## Mercury vacancies, outward shift of the neighbours and defect formation energy

The table lists the outward shift of the neighbours and defect formation energy of 9 mercury vacancies, calculated with PBEsol in VASP 6.6.1.

```
crystal	crystal structure	defect	mean outward shift of neighbours (Å)	defect formation energy (eV)
CdHg2Te2Se	P3m1	Hg vacancy (next to 1 Se and 3 Te), cell of 23 atoms	-0.293	1.63
Cd3HgTe4	Pm	Hg vacancy, cell of 31 atoms	-0.289	1.87
ZnHgO2	R3m	Hg vacancy, cell of 27 atoms	-0.006	2.72
ZnHgS2	R3m	Hg vacancy, cell of 27 atoms	-0.261	2.20
Mg2ZnHg2Te5	Cm	Hg vacancy (site 1 of 2), cell of 29 atoms	-0.330	1.97
CdHgPI	Pmm2	Hg vacancy, cell of 31 atoms	-0.018	2.23
Cd3HgSe4	R3m	Hg vacancy, cell of 31 atoms	-0.225	2.26
Zn3Hg3TeSe5	P3m1	Hg vacancy (next to 1 Se and 3 Te), cell of 35 atoms	-0.432	0.31
Zn3Hg2Se3S2	R3m	Hg vacancy (next to 1 S and 3 Se), cell of 29 atoms	-0.354	1.40
```

The outward shift of the neighbours and the defect formation energy tend to rise together. An exception: the Hg vacancy in CdHg2Te2Se, with a larger outward shift of the neighbours than the Hg vacancy in Mg2ZnHg2Te5 (-0.293 Å against -0.330 Å), has a defect formation energy of 1.63 eV, which is lower than the 1.97 eV of the Hg vacancy in Mg2ZnHg2Te5. Defect energies are for neutral defects, with atoms exchanged with the pure elements.